Crystals of two elements: densities of states near the Fermi level

Calculated with PBE in FLEUR, the densities of states near the Fermi level of 17 crystals of two elements are collected in the table below. The column of mean atomic mass needs no calculation, since it follows from the formula.

```
crystal    structure  mean atomic mass (u)  DOS within 0.2 eV of the Fermi level (states/eV per atom)
NiRu           P-3m1                 79.88                                                       1.51
VPd3      Cu3Au type                 92.55                                                       1.22
Ta3Ge          Pm-3n                153.87                                                       1.12
RhRu2      CdI2 type                101.68                                                       1.09
Mn3Sn       P6_3/mmc                 70.88                                                       0.86
CrB         I4_1/amd                 31.40                                                       0.54
MoN           I4/mmm                 54.98                                                       0.50
Ga2Pb    cubic Laves                115.55                                                       0.44
MoP          WC type                 63.46                                                       0.41
IrSi            Pnma                110.15                                                       0.40
MgAl2           Cmmm                 26.09                                                       0.39
MoC         P6_3/mmc                 53.98                                                       0.35
Ag3Ge     Cu3Au type                 99.06                                                       0.34
TaC        rock salt                 96.48                                                       0.32
BP           WC type                 20.89                                                       0.30
InAu2       P6_3/mmc                169.59                                                       0.29
LiAu4           R-3m                158.96                                                       0.29
```

No clear link between the density of states near the Fermi level and the mean atomic mass appears among these crystals.